Using SevenNet 0.13.0 and SevenNet-0, we calculated the formation energy and density for 11 crystals of three elements, and the table shows the results.

| crystal | structure | formation energy (eV/atom) | density (g/cm³) |
|---|---|---|---|
| Na4SnO3 | Cc | −1.4241 | 3.11 |
| HfTi3O8 | Pm | −3.1672 | 3.45 |
| TiNiSi2 | Pmn2_1 | −0.5878 | 5.19 |
| Sr2CuO3 | Immm | −2.1149 | 5.32 |
| CaZrSb2 | R-3m | −0.8511 | 5.45 |
| YFe2Si2 | I4/mmm | −0.7320 | 5.68 |
| Al2GaCo2 | P3m1 | −0.4924 | 5.93 |
| LiNi2Si | Heusler | −0.4994 | 5.97 |
| InAgO | C2/m | −0.4299 | 6.60 |
| La2Ni5Cu5 | Amm2 | −0.2533 | 8.26 |
| CuAg11Sn4 | Pm | −0.0179 | 9.37 |

CuAg11Sn4 has the highest formation energy in the table, at −0.0179 eV/atom, and HfTi3O8 the lowest, at −3.1672 eV/atom. There is a clear tendency here for a higher density to come with a higher formation energy. Not every crystal fits. CaZrSb2 has a density of 5.45 g/cm³ and TiNiSi2 one of 5.19 g/cm³, so the density of CaZrSb2 is higher. Yet the formation energy of CaZrSb2 is lower: −0.8511 eV/atom against −0.5878 eV/atom.